### Crystals that contain sulfur: effective hole mass, effective electron mass, formation energy and density

We calculated the effective hole mass, effective electron mass, formation energy and density of 20 crystals that contain sulfur. The method was r2SCAN, and the program was the unnamed code.

```
crystal         structure  hole mass (mₑ)  electron mass (mₑ)  formation energy (eV/atom)  density (g/cm³)
K3PSe2S2             Fmm2             1.3                 0.8                     -1.1029              2.6
Ti4SN4O                Cm             3.3                 1.0                     -1.7533              2.9
Ca2Mg4Te3S3          C2/m             0.4                 0.5                     -1.5202              3.7
MgZn4SeS4             R3m             0.5                 0.2                     -1.0870              3.9
BaCaW2S8              I-4             1.6                 1.0                     -1.1575              4.2
Rb4Ni3Pd3S8            C2             2.6                 1.0                     -0.8898              4.3
Zn3CdS4              P3m1             0.5                 0.2                     -0.9296              4.3
GaInS3               C2/m             0.3                 0.1                     -0.6698              4.3
SiSn3Se7S              P1             0.6                 0.3                     -0.4275              4.4
BaTiAg2S4            I222             0.3                 0.7                     -1.2864              4.5
BeAg2SnS4             I-4             0.6                 0.2                     -0.5655              4.6
Zn3CdSeS3            P3m1             0.4                 0.2                     -0.8919              4.6
MgHgS2              I-42d             0.6                 0.2                     -0.9419              5.0
SrAg2S2          I4_1/amd             0.5                 0.3                     -1.0733              5.1
Zn4TeSe2S              Cm             0.3                 0.1                     -0.7790              5.2
SrCu2S2            I4/mmm             1.5                 0.3                     -1.0774              5.2
Cd3Se2S                Cc             0.3                 0.1                     -0.7812              5.3
Cd6Te3SeS2           P31m             0.3                 0.1                     -0.6452              5.4
Zn3HgSeS3            P3m1             0.4                 0.1                     -0.7399              5.4
Zn3Cd8HgSe10S2         P1             0.3                 0.1                     -0.7403              5.6
```

The density of Zn3Cd8HgSe10S2 is the highest in this set, at 5.6 g/cm³. At the other end, K3PSe2S2 has a density of 2.6 g/cm³. In this table, the effective electron mass mostly falls as the density rises. A few crystals may depart from this. An example against the trend is SrCu2S2. Its density of 5.2 g/cm³ exceeds the 4.3 g/cm³ of GaInS3. Its effective electron mass of 0.3 mₑ is nonetheless larger than that of GaInS3, which is 0.1 mₑ. Averaged over the 3 crystals that contain mercury, the density is 5.3 g/cm³. Averaged over the rest, it is 4.4 g/cm³.